**Crystals of space group I-4 that contain selenium: band gaps**

The band gaps below are computed values. We got them with PBEsol in Quantum ESPRESSO, for 18 crystals of space group I-4 that contain selenium. One column doesn't come from the calculations: the mean atomic mass. You get that from the formula.

| crystal | mean atomic mass (u) | band gap (eV) |
|---|---|---|
| LiGeBSe4 | 58.04 | 1.76 |
| Al4SeC2S | 30.37 | 1.35 |
| HfZnCu2Se4 | 85.86 | 1.04 |
| GaInCdSe4 | 87.55 | 1.04 |
| MgAg2SiSe4 | 73.00 | 1.02 |
| Cd5Te4Se | 115.14 | 0.55 |
| TiZnCu2Se4 | 69.53 | 0.55 |
| TiHg2Se4 | 109.28 | 0.46 |
| LiIn2CuSe4 | 77.00 | 0.43 |
| AlCd2CuSe4 | 78.90 | 0.41 |
| CdHgSnSe4 | 106.80 | 0.30 |
| Hg2GeSe4 | 112.81 | 0.29 |
| AlInCu2Se4 | 73.10 | 0.25 |
| ZrSi2GeSe8 | 70.98 | 0.00 |
| CaMgTe2Se8 | 79.28 | 0.00 |
| MnGaCu2Se4 | 70.95 | 0.00 |
| CdAg2GeSe4 | 89.58 | 0.00 |
| BeSe4S | 59.49 | 0.00 |

In this set of crystals, the mean atomic mass and the band gap don't show a clear connection.

We cannot tell from these calculations whether each crystal can actually be made. Some exist only on paper.